# Calculation record: band gap and formation energy of crystals of space group R3m

Listed below are 16 crystals of space group R3m with their band gap and formation energy, calculated in VASP 6.6.1 at the optB86b-vdW level.

```
crystal     band gap (eV)  formation energy (eV/atom)
GePb2C              0.000                        1.02
SiPb3               0.000                        0.45
Si2GeC              0.000                        0.36
GaBSbAs             0.672                        0.08
SiGe3               0.285                        0.02
BiSb                0.000                        0.00
GaInSbAs            0.000                       -0.08
AlGaSbAs            0.000                       -0.21
SnBiSbTe4           0.243                       -0.22
K4CdAsP             0.726                       -0.41
Ga2TeSe             0.382                       -0.42
Cs4CdAsP            0.602                       -0.43
MoTeSe              0.688                       -0.45
Al2TeSe             0.898                       -0.52
Mg2Hg3SeS4          0.332                       -0.68
Mg2Zn3SeS4          1.759                       -1.09
```

The formation energy is highest for GePb2C, at 1.02 eV/atom, and lowest for Mg2Zn3SeS4, at -1.09 eV/atom. As a tendency, the crystals with the larger band gaps have the lower formation energies. GaBSbAs and SnBiSbTe4 depart from this tendency. The band gap of GaBSbAs is larger (0.672 eV against 0.243 eV), but its formation energy is higher (0.08 eV/atom against -0.22 eV/atom). A mean formation energy of 0.47 eV/atom is found for the 3 crystals that contain germanium, compared with -0.31 eV/atom for the rest.